For each of 15 copper-doped crystals, the distance to the site's neighbours and change in volume per atom were calculated using EAM as implemented in LAMMPS, and the results are collected in the following table.

```
crystal    crystal structure                                                               defect  mean distance to neighbours (Å)  change in volume (%)
Mg                       fcc                                           Cu-doped, cell of 27 atoms                            3.120                -2.171
Au                       fcc                                           Cu-doped, cell of 27 atoms                            2.850                -1.058
Ag                  P6_3/mmc                                           Cu-doped, cell of 36 atoms                            2.857                -0.704
Pd                       fcc                                           Cu-doped, cell of 27 atoms                            2.731                -0.581
Ag3Au                 I4/mmm                                           Cu-doped, cell of 32 atoms                            2.851                -0.564
Au2Pb                   Imma  Cu-doped, +2.4% biaxial strain in the (110) plane, cell of 36 atoms                            2.779                -0.511
AuPd                  P4/nmm                                           Cu-doped, cell of 32 atoms                            2.778                -0.482
Fe3Pt             Cu3Au type                                           Cu-doped, cell of 32 atoms                            2.551                -0.298
FeNiPt2               P4/mmm                                           Cu-doped, cell of 32 atoms                            2.631                -0.038
Ni3Pt             Cu3Au type                                           Cu-doped, cell of 32 atoms                            2.541                 0.120
Ni7Pt                  Fm-3m                                           Cu-doped, cell of 32 atoms                            2.515                 0.161
Fe                       bcc                                           Cu-doped, cell of 32 atoms                            2.497                 0.238
Fe2Co3Ni3               Pmmm                                           Cu-doped, cell of 32 atoms                            2.524                 0.281
Fe3Co4Ni5               Amm2                                           Cu-doped, cell of 24 atoms                            2.523                 0.297
ZrNi5                  F-43m                                           Cu-doped, cell of 24 atoms                            2.789                 0.348
```

On the whole, the change in volume per atom tends to be smaller where the distance to the site's neighbours is larger. A comparison of Cu-doped ZrNi5 and Cu-doped Fe3Pt runs against this tendency. Cu-doped ZrNi5 has the larger distance to the site's neighbours of the two (2.789 Å against 2.551 Å), while its change in volume per atom (0.348 %) is larger than that of Cu-doped Fe3Pt (-0.298 %). The mean change in volume per atom is 0.195 % for the 6 crystals that contain nickel and -0.681 % for those that do not.